# Films with (100) faces: work function and density of states near the Fermi level

For 9 films with (100) faces, work function and density of states near the Fermi level were calculated with rev-vdW-DF2 using CP2K. The results are tabulated below. Before the calculations, each structure was relaxed with PBE.

| crystal | crystal structure | film | work function (eV) | DOS within 0.2 eV of the Fermi level (states/eV per atom) |
|---|---|---|---|---|
| CaYAgGe(100) | C2/m | 11.0 Å | 3.0 | 0.631 |
| LiSc2Ga2(100) | P4/mbm | 13.7 Å | 3.6 | 0.993 |
| Zr2Au(100) | I4/mmm | 8.3 Å | 3.7 | 1.013 |
| LaCu2Ge2(100) | I4/mmm | 8.5 Å | 4.0 | 0.542 |
| AlIn6(100) | C2/m | 5.8 Å | 4.1 | 0.531 |
| LaIrGe3(100) | I4mm | 8.9 Å | 4.2 | 0.474 |
| TaNbN2(100) | Imm2 | 7.4 Å | 4.5 | 0.522 |
| Ti2SiGe3(100) | C2 | 8.7 Å | 4.5 | 0.558 |
| PtIr(100) | C2/m | 4.5 Å | 5.8 | 1.676 |

Of the crystals listed, PtIr(100) has the largest work function (5.8 eV) and CaYAgGe(100) the smallest work function (3.0 eV). The density of states near the Fermi level and the work function show no clear relation in this table.